Results on density and mean nearest-neighbour distance for crystals of space group P4/mmm

For 12 crystals of space group P4/mmm, the density and mean nearest-neighbour distance have been calculated with PBEsol, using VASP 6.6.1. The results are collected in the table below. The mean atomic mass is included for reference. It is obtained from the formula and does not depend on the calculations.

| crystal | density (g/cm³) | mean atomic mass (u) | mean nearest-neighbour distance (Å) |
|---|---|---|---|
| Rb2IF | 3.33 | 79.2 | 3.40 |
| NaSnBi2 | 8.26 | 139.9 | 3.39 |
| Cs2NaInI6 | 4.45 | 116.5 | 3.13 |
| ZnAlPd5Pt | 11.91 | 102.4 | 2.72 |
| ScInP2 | 4.71 | 55.4 | 2.67 |
| Li2HI | 2.94 | 35.4 | 2.66 |
| Ti2BeRu | 6.34 | 51.5 | 2.60 |
| Ni4CuAgSb2 | 9.94 | 81.2 | 2.57 |
| Zn2NiCu | 8.81 | 63.2 | 2.53 |
| NaAgO | 5.29 | 49.0 | 2.15 |
| FeNiO2 | 6.57 | 36.6 | 2.08 |
| YAl7N8 | 4.35 | 24.4 | 1.98 |

Among all entries, the mean nearest-neighbour distance is largest for Rb2IF, with 3.40 Å, and smallest for YAl7N8, with 1.98 Å. Where the mean nearest-neighbour distance is larger, the mean atomic mass is usually higher too. ScInP2 and Ni4CuAgSb2 form an exception: the larger mean nearest-neighbour distance belongs to ScInP2 (2.67 Å, compared with 2.57 Å), whereas its mean atomic mass (55.4 u) is lower than that of Ni4CuAgSb2 (81.2 u). For ZnAlPd5Pt and ScInP2, the mean nearest-neighbour distances agree closely, at 2.72 Å and 2.67 Å, whereas the mean atomic masses, 102.4 u and 55.4 u, are clearly distinct.

These calculations leave open whether all of the crystals can actually be made, and some of them have so far existed only on paper.